The table lists the minimum optical phonon frequencies of 15 crystals that contain phosphorus, calculated with PBEsol in the unnamed plane-wave code. No calculation enters the mean atomic mass, which follows from the formula.

| crystal | min. optical phonon at Γ (cm⁻¹) | mean atomic mass (u) |
|---|---|---|
| AgPN2 (I-42d) | 94.73 | 41.71 |
| CuP2 (P2_1/c) | 92.29 | 41.83 |
| TiGeP2O (Cc) | 67.16 | 39.69 |
| Al5InPN5 (P3m1) | 58.05 | 29.23 |
| BSbAsP (R3m) | 57.70 | 59.62 |
| Al2Ga3P5 (R3m) | 55.82 | 41.80 |
| Na2CuPS4 (I-4) | 55.37 | 33.59 |
| Ga4AsP3 (P3m1) | 54.67 | 55.84 |
| Al4SbAsP2 (R3m) | 48.44 | 45.82 |
| GePbP2 (I-42d) | 45.93 | 85.44 |
| Ga4SbAs2P (Cm) | 45.61 | 72.68 |
| NaCd4P3 (R-3m) | 40.82 | 70.69 |
| SiSnPb2P4 (I-4) | 31.36 | 85.64 |
| Ba2Ag2BiP (P-6m2) | 30.54 | 121.73 |
| CdGeSbP (R3m) | 26.74 | 84.44 |

The minimum optical phonon frequency ranges from 26.74 cm⁻¹ for CdGeSbP to 94.73 cm⁻¹ for AgPN2. As a rule, a higher mean atomic mass goes with a lower minimum optical phonon frequency in this table. One exception: CuP2 has a higher mean atomic mass than Na2CuPS4 (41.83 u against 33.59 u), while its minimum optical phonon frequency is higher (92.29 cm⁻¹ against 55.37 cm⁻¹). Another pair runs against the tendency: AgPN2 has the higher mean atomic mass (41.71 u, against 29.23 u for Al5InPN5) but the higher minimum optical phonon frequency (94.73 cm⁻¹, against 58.05 cm⁻¹). The minimum optical phonon frequency of CuP2 is 92.29 cm⁻¹, that of Al2Ga3P5 55.82 cm⁻¹, although their mean atomic mass is nearly the same (41.83 u against 41.80 u). Some of these crystals exist only on paper, and calculations of this kind cannot show whether all of them can be made.